For 9 films with (11-20) faces that contain aluminium, the surface energy, band gap and work function were calculated with LDA using CP2K, and the results are collected in the following table.

```json
[
  {"crystal": "Al2GaNi2(11-20)", "crystal structure": "P3m1", "film": "6.0 Å", "surface energy (J/m²)": 1.90, "band gap (eV)": 0.000, "work function (eV)": 4.8},
  {"crystal": "Al3CoCu(11-20)", "crystal structure": "P3m1", "film": "4.0 Å", "surface energy (J/m²)": 1.86, "band gap (eV)": 0.000, "work function (eV)": 4.6},
  {"crystal": "AlCu(11-20)", "crystal structure": "R-3m", "film": "6.9 Å", "surface energy (J/m²)": 1.36, "band gap (eV)": 0.000, "work function (eV)": 4.5},
  {"crystal": "AlNi(11-20)", "crystal structure": "R-3m", "film": "4.1 Å", "surface energy (J/m²)": 2.20, "band gap (eV)": 0.000, "work function (eV)": 4.4},
  {"crystal": "Al2Ni(11-20)", "crystal structure": "P-3m1", "film": "11.1 Å", "surface energy (J/m²)": 1.69, "band gap (eV)": 0.000, "work function (eV)": 4.3},
  {"crystal": "Al2In(11-20)", "crystal structure": "CdI2 type", "film": "6.0 Å", "surface energy (J/m²)": 0.67, "band gap (eV)": 0.000, "work function (eV)": 4.3},
  {"crystal": "Al(11-20)", "crystal structure": "hcp", "film": "7.1 Å", "surface energy (J/m²)": 1.15, "band gap (eV)": 0.000, "work function (eV)": 4.2},
  {"crystal": "LaAl2Ge2(11-20)", "crystal structure": "P-3m1", "film": "6.4 Å", "surface energy (J/m²)": 1.07, "band gap (eV)": 0.000, "work function (eV)": 3.8},
  {"crystal": "Al2CS(11-20)", "crystal structure": "R3m", "film": "5.1 Å", "surface energy (J/m²)": 1.08, "band gap (eV)": 0.000, "work function (eV)": 3.7}
]
```

Of all the entries, AlNi(11-20) reaches the highest surface energy and Al2In(11-20) the lowest surface energy, at 2.20 J/m² and 0.67 J/m² respectively. Where the work function is larger, the surface energy is mostly higher too. Compared with AlNi(11-20), Al3CoCu(11-20) has the larger work function (4.6 eV against 4.4 eV). Even so, its surface energy is lower: 1.86 J/m² against 2.20 J/m². A mean surface energy of 1.93 J/m² is found for the 3 crystals that contain nickel, compared with 1.20 J/m² for the others.